We computed longitudinal speed of sound, elastic constant C13, minimum optical phonon frequency and linear thermal expansion coefficient at 300 K with PET-OMAD-S in UPET 0.3.1 for 10 crystals of space group I-42d, and the table gives the results.

| crystal | longitudinal speed of sound (km/s) | C13 (GPa) | min. optical phonon at Γ (cm⁻¹) | linear thermal expansion at 300 K (×10⁻⁶/K) |
|---|---|---|---|---|
| SiO2 | 5.30 | 13 | 130.50 | 13 |
| LiGaS2 | 5.00 | 39 | 112.58 | 9 |
| GaCuTe2 | 3.72 | 44 | 50.02 | 8 |
| Be2TeSe | 5.10 | 48 | 104.31 | 8 |
| CuBTe2 | 4.54 | 61 | 66.93 | 7 |
| AlCuSe2 | 4.68 | 60 | 59.13 | 7 |
| CuInS2 | 4.60 | 65 | 65.13 | 6 |
| LiTlSe2 | 2.83 | 26 | 42.88 | 5 |
| CdGeP2 | 5.00 | 56 | 57.83 | 5 |
| Cd2TeSe | 3.31 | 40 | 35.03 | 4 |

The linear thermal expansion coefficient at 300 K and the minimum optical phonon frequency move in the same direction for most of these crystals, with a larger linear thermal expansion coefficient at 300 K generally meaning a higher minimum optical phonon frequency. The tendency does not hold for GaCuTe2 compared with CuInS2. Although the linear thermal expansion coefficient at 300 K of GaCuTe2 is larger, at 8 ×10⁻⁶/K against 6 ×10⁻⁶/K, its minimum optical phonon frequency of 50.02 cm⁻¹ is lower than the 65.13 cm⁻¹ of CuInS2. The linear thermal expansion coefficient at 300 K runs from 4 ×10⁻⁶/K for Cd2TeSe up to 13 ×10⁻⁶/K for SiO2.